For 7 crystals of three elements, the maximum zone-centre phonon frequency without LO shift, longitudinal speed of sound, Poisson's ratio and density were calculated with PET-MAD-S 1.6, using UPET, and are collected in the following table.

| crystal | max. phonon at Γ, no LO shift (cm⁻¹) | longitudinal speed of sound (km/s) | Poisson's ratio | density (g/cm³) |
|---|---|---|---|---|
| Ta3V2C5 (C2/m) | 665.2 | 6.25 | 0.24 | 11.33 |
| SrW2O6 (C2/m) | 767.9 | 4.94 | 0.31 | 7.28 |
| Hf2SeS (Imm2) | 296.0 | 4.77 | 0.25 | 10.71 |
| MgZnSe2 (P-4m2) | 308.6 | 4.47 | 0.32 | 4.20 |
| NaLiBr2 (P4/mmm) | 188.0 | 3.64 | 0.25 | 3.32 |
| Pb4Se3S (Pmmm) | 173.7 | 3.20 | 0.30 | 7.89 |
| InAgAu (half-Heusler) | 130.9 | 2.77 | 0.48 | 10.41 |

Where the longitudinal speed of sound is higher, the maximum zone-centre phonon frequency without LO shift is mostly higher too. An exception is seen with Ta3V2C5 and SrW2O6: Ta3V2C5 has the higher longitudinal speed of sound (6.25 km/s against 4.94 km/s), yet its maximum zone-centre phonon frequency without LO shift (665.2 cm⁻¹) is lower than that of SrW2O6 (767.9 cm⁻¹).